The table lists the minimum direct gap, ionisation energy and electron affinity of 16 films that contain phosphorus, calculated with HSE06 in VASP 6.6.1. The crystal structures had been relaxed beforehand with a different method, PBEsol.

\begin{tabular}{lrrrrr}
\hline
crystal & crystal structure & film & minimum direct gap (eV) & ionisation energy (eV) & electron affinity (eV) \\
\hline
Ga2PN(110) & – & 8 Å, N at the surface & 0.762 & 5.5 & 4.73 \\
PtP2(001) & Pa-3 & 5.7 Å & 1.033 & 5.8 & 4.78 \\
GaInAsP(11-20) & R3m & 6.1 Å & 1.172 & 5.5 & 4.54 \\
SrCaPBr(110) & – & 9 Å, Ca at the surface & 1.318 & 3.7 & 2.34 \\
Al2SbP(11-20) & R3m & 10.3 Å & 1.411 & 5.4 & 4.41 \\
Mg3P2(11-20) & P-3m1 & 12.4 Å & 1.621 & 4.7 & 3.06 \\
Al4GaSb2P3(11-20) & R3m & 8.1 Å & 1.821 & 5.5 & 4.04 \\
Al4SbAs2P(010) & Cm & 8.1 Å & 1.956 & 5.7 & 4.06 \\
BP(110) & zinc blende & 14.4 Å & 2.159 & 6.0 & 4.83 \\
Al3In2P5(11-20) & R3m & 8.0 Å & 2.317 & 6.0 & 3.96 \\
Al3As2P(100) & I-4m2 & 7.9 Å & 2.358 & 5.9 & 4.08 \\
Al2InP3(010) & Imm2 & 11.9 Å & 2.451 & 6.0 & 4.24 \\
GaP(110) & – & 8 Å, P at the surface & 2.533 & 5.8 & 3.92 \\
AlInAsP(11-20) & P3m1 & 4.1 Å & 2.825 & 6.1 & 3.38 \\
Al5As4P(100) & I-4m2 & 4.0 Å & 2.850 & 6.1 & 3.44 \\
Al5As2P3(11-20) & R3m & 3.9 Å & 2.945 & 6.4 & 3.51 \\
\hline
\end{tabular}

Al5As2P3(11-20) has the largest minimum direct gap in the set, 2.945 eV, while Ga2PN(110) has the smallest minimum direct gap, 0.762 eV. A larger minimum direct gap mostly goes with a higher ionisation energy in this table. The tendency does not hold for Mg3P2(11-20) and PtP2(001). Although Mg3P2(11-20) has a larger minimum direct gap, 1.621 eV against 1.033 eV, its ionisation energy of 4.7 eV is lower than the 5.8 eV of PtP2(001). For the 9 crystals that contain aluminium, the mean minimum direct gap is 2.326 eV, against 1.514 eV for the rest.